**Table of distance to the site's neighbours and change in volume per atom for point defects in crystals that contain palladium**

Listed are 19 point defects in crystals that contain palladium with their distance to the site's neighbours and change in volume per atom, as calculated in UPET with PET-OMat-S.

<table>
<tr><th>crystal</th><th>crystal structure</th><th>defect</th><th>mean distance to neighbours (Å)</th><th>change in volume (%)</th></tr>
<tr><td>Na2PdC2</td><td>P-3m1</td><td>Rh-doped, cell of 30 atoms</td><td>1.984</td><td>-0.22</td></tr>
<tr><td>SrPd2As2</td><td>I4/mmm</td><td>25% Ag</td><td>2.664</td><td>2.28</td></tr>
<tr><td>AlPd</td><td>P2_13</td><td>Ni-doped, cell of 32 atoms</td><td>2.763</td><td>-0.94</td></tr>
<tr><td>ZrPdAs</td><td>P-62m</td><td>Nb-doped, cell of 27 atoms</td><td>2.948</td><td>-0.77</td></tr>
<tr><td>FeCo3Pd2</td><td>P3m1</td><td>25% Cu</td><td>2.657</td><td>0.43</td></tr>
<tr><td>FeNi4Pd2Pt</td><td>P4mm</td><td>Al-doped, cell of 32 atoms</td><td>2.624</td><td>-0.69</td></tr>
<tr><td>Pd2Pt2GeSn</td><td>Pmmm</td><td>25% In</td><td>2.952</td><td>2.83</td></tr>
<tr><td>LiPd2Ge</td><td>Heusler</td><td>Au-doped, cell of 32 atoms</td><td>2.671</td><td>1.08</td></tr>
<tr><td>CuPd</td><td>CsCl type</td><td>Pt-doped, cell of 32 atoms</td><td>2.673</td><td>1.07</td></tr>
<tr><td>Pd</td><td>fcc</td><td>12.5% Cu</td><td>2.763</td><td>-2.68</td></tr>
<tr><td>BePdF6</td><td>R-3</td><td>Pt-doped, cell of 32 atoms</td><td>1.967</td><td>0.45</td></tr>
<tr><td>Co3PdSi4</td><td>R3</td><td>Ga-doped, cell of 32 atoms</td><td>2.684</td><td>3.05</td></tr>
<tr><td>In7Pd3</td><td>Im-3m</td><td>Ni-doped, cell of 40 atoms</td><td>2.763</td><td>-0.92</td></tr>
<tr><td>Li2PdO2</td><td>Immm</td><td>10% N</td><td>2.051</td><td>0.74</td></tr>
<tr><td>NiPd5</td><td>P-3m1</td><td>Cd-doped, cell of 24 atoms</td><td>2.811</td><td>1.25</td></tr>
<tr><td>Pd3PtSi2Ge2</td><td>Pm</td><td>12.5% Sn</td><td>2.761</td><td>1.39</td></tr>
<tr><td>Li2CdPd</td><td>Heusler</td><td>Sb-doped, cell of 32 atoms</td><td>2.783</td><td>3.10</td></tr>
<tr><td>Pd2SiGe</td><td>P4mm</td><td>Ga-doped, cell of 32 atoms</td><td>2.610</td><td>-0.31</td></tr>
<tr><td>CuPd2Sn</td><td>P4/mmm</td><td>25% Pb</td><td>2.866</td><td>1.53</td></tr>
</table>

Of the crystals listed, Pd2Pt2GeSn with 25% In had the largest distance to the site's neighbours, 2.952 Å, and Pt-doped BePdF6 the smallest distance to the site's neighbours, 1.967 Å. The data gave no sign of a clear link between change in volume per atom and distance to the site's neighbours.